### Computed minimum direct gap and ionisation energy for a set of films that contain oxygen

Using GPAW with revPBE+D3, I calculated the minimum direct gap and ionisation energy of 6 films that contain oxygen, and these are the values. The calculations start from structures previously relaxed with PBE.

```
crystal          crystal structure                     film  minimum direct gap (eV)  ionisation energy (eV)
MgSnO3(0001)                     –  10 Å, Mg at the surface                    3.118                     5.9
SiGeO4(010)                 P2_1/c                    4.4 Å                    3.091                     8.3
CaMgSn2O6(0001)                  –  10 Å, Ca at the surface                    2.602                     3.4
MgZnSn2O6(0001)                  –  10 Å, Zn at the surface                    2.560                     6.7
MgCdSn2O6(0001)                  –  10 Å, Cd at the surface                    2.148                     5.6
GeSnO4(100)                   Cmmm                   13.1 Å                    0.717                     7.8
```

MgSnO3(0001) has the largest minimum direct gap in the table (3.118 eV), and GeSnO4(100) has the smallest minimum direct gap (0.717 eV). I find no clear link between the ionisation energy and the minimum direct gap in this set.